# Calculated volume per atom and density of states near the Fermi level of crystals that contain carbon

For 8 crystals that contain carbon, the volume per atom and density of states near the Fermi level were calculated with PBEsol using Quantum ESPRESSO, and the results are given in the table. It should be kept in mind that the mean atomic mass follows from the formula and is not a calculated result.

| crystal | volume per atom (Å³) | DOS within 0.2 eV of the Fermi level (states/eV per atom) | mean atomic mass (u) |
|---|---|---|---|
| NbCrCN (P3m1) | 9.53 | 0.48 | 43 |
| TaCrC2 (P4/mmm) | 10.00 | 0.60 | 64 |
| Hf2WMo2C5 (R-3m) | 10.93 | 0.42 | 79 |
| ZrNb2CN2 (P3m1) | 11.14 | 0.43 | 53 |
| Mo3SiC4 (P-43m) | 12.03 | 0.66 | 45 |
| HfC (rock salt) | 12.24 | 0.14 | 95 |
| Mo2SiC (Pmn2_1) | 12.60 | 0.59 | 58 |
| SrGaCO2 (P4/mmm) | 12.69 | 0.66 | 40 |

Crystals with a higher mean atomic mass tend to have a lower density of states near the Fermi level. An exception to this tendency is provided by TaCrC2 and NbCrCN: TaCrC2 has the higher mean atomic mass of the two (64 u against 43 u), yet its density of states near the Fermi level (0.60 states/eV per atom) is higher than that of NbCrCN (0.48 states/eV per atom).